For 12 point defects in crystals that contain oxygen, the maximum atomic spin moment and maximum gap near the Fermi level were calculated with LDA in VASP and are given in the table. Structure relaxation had been done separately with r2SCAN.

```
crystal     crystal structure                               defect  max. spin moment of an atom (μB)  max. gap near the Fermi level (eV)
BiFeO3                    R3c           Pt-doped, cell of 40 atoms                               3.5                                 0.4
Ta3NbN4O4                  Cm                                25% C                               0.2                                 1.2
Cd2SiGeO6                  R3           Ga-doped, cell of 40 atoms                               0.1                                 1.9
MgCdSiSnO6                 R3  Cd-on-Sn antisite, cell of 70 atoms                               0.2                                 2.1
TaInO4                   P2/c           Re-doped, cell of 24 atoms                               1.4                                 2.3
TaNbAl2O8                Pnc2            W-doped, cell of 48 atoms                               0.6                                 2.5
CaGe2O5                  Pbam           In-doped, cell of 32 atoms                               0.2                                 2.6
LaNbO4                 I4_1/a           Re-doped, cell of 48 atoms                               1.3                                 2.7
SiGeO4                 C222_1            N-doped, cell of 24 atoms                               0.5                                 3.1
LaAlO3                   R-3c           Hg-doped, cell of 70 atoms                               0.2                                 3.3
HfO2                   P2_1/c                               25% Cd                               0.4                                 3.5
CaWO4                  I4_1/a           Bi-doped, cell of 48 atoms                               0.2                                 3.7
```

Among these crystals, the maximum atomic spin moment is largest for Pt-doped BiFeO3 (3.5 μB) and smallest for Ga-doped Cd2SiGeO6 (0.1 μB). Sorting by the maximum atomic spin moment gives no clear order in the maximum gap near the Fermi level.